**Maximum shift of a host atom and density of states near the Fermi level of point defects in crystals that contain molybdenum**

These 12 point defects in crystals that contain molybdenum are listed with their maximum shift of a host atom and density of states near the Fermi level, which we calculated with PBE in the unnamed code.

```json
[
  {"crystal": "Fe3Mo3N", "crystal structure": "Fd-3m", "defect": "Mo interstitial, cell of 29 atoms", "max. shift of a host atom (Å)": 0.29, "DOS within 0.4 eV of the Fermi level (states/eV per atom)": 0.99},
  {"crystal": "NbMo", "crystal structure": "Cmmm", "defect": "Nb vacancy, cell of 31 atoms", "max. shift of a host atom (Å)": 0.10, "DOS within 0.4 eV of the Fermi level (states/eV per atom)": 0.78},
  {"crystal": "Mo", "crystal structure": "bcc", "defect": "H interstitial, cell of 33 atoms", "max. shift of a host atom (Å)": 0.08, "DOS within 0.4 eV of the Fermi level (states/eV per atom)": 0.66},
  {"crystal": "MoP", "crystal structure": "WC type", "defect": "P vacancy, cell of 35 atoms", "max. shift of a host atom (Å)": 0.05, "DOS within 0.4 eV of the Fermi level (states/eV per atom)": 0.53},
  {"crystal": "WMoN2", "crystal structure": "Imm2", "defect": "N interstitial, cell of 33 atoms", "max. shift of a host atom (Å)": 0.37, "DOS within 0.4 eV of the Fermi level (states/eV per atom)": 0.46},
  {"crystal": "TaMoC2", "crystal structure": "P-6m2", "defect": "H interstitial, cell of 37 atoms", "max. shift of a host atom (Å)": 0.06, "DOS within 0.4 eV of the Fermi level (states/eV per atom)": 0.46},
  {"crystal": "W2MoN3", "crystal structure": "R32", "defect": "W vacancy, cell of 23 atoms", "max. shift of a host atom (Å)": 0.07, "DOS within 0.4 eV of the Fermi level (states/eV per atom)": 0.45},
  {"crystal": "NiMoP2", "crystal structure": "P6_3/mmc", "defect": "P vacancy, cell of 31 atoms", "max. shift of a host atom (Å)": 0.11, "DOS within 0.4 eV of the Fermi level (states/eV per atom)": 0.41},
  {"crystal": "NbMoN2", "crystal structure": "P3m1", "defect": "Mo-on-Nb antisite (site 2 of 2), cell of 32 atoms", "max. shift of a host atom (Å)": 0.07, "DOS within 0.4 eV of the Fermi level (states/eV per atom)": 0.33},
  {"crystal": "WMoSi3Ge", "crystal structure": "Amm2", "defect": "W-on-Ge antisite, cell of 36 atoms", "max. shift of a host atom (Å)": 0.04, "DOS within 0.4 eV of the Fermi level (states/eV per atom)": 0.27},
  {"crystal": "MoSi3C4", "crystal structure": "Cm", "defect": "Si-on-C antisite (site 8 of 8), cell of 32 atoms", "max. shift of a host atom (Å)": 0.36, "DOS within 0.4 eV of the Fermi level (states/eV per atom)": 0.23},
  {"crystal": "W5Mo2C7", "crystal structure": "Cm", "defect": "H interstitial, cell of 43 atoms", "max. shift of a host atom (Å)": 0.07, "DOS within 0.4 eV of the Fermi level (states/eV per atom)": 0.15}
]
```

The highest density of states near the Fermi level belongs to the Mo interstitial in Fe3Mo3N, at 0.99 states/eV per atom, and the lowest density of states near the Fermi level to the H interstitial in W5Mo2C7, at 0.15 states/eV per atom. In this table, maximum shift of a host atom and density of states near the Fermi level show no clear relation. For the 3 crystals that contain carbon, the mean density of states near the Fermi level comes to 0.28 states/eV per atom. The others average 0.54 states/eV per atom.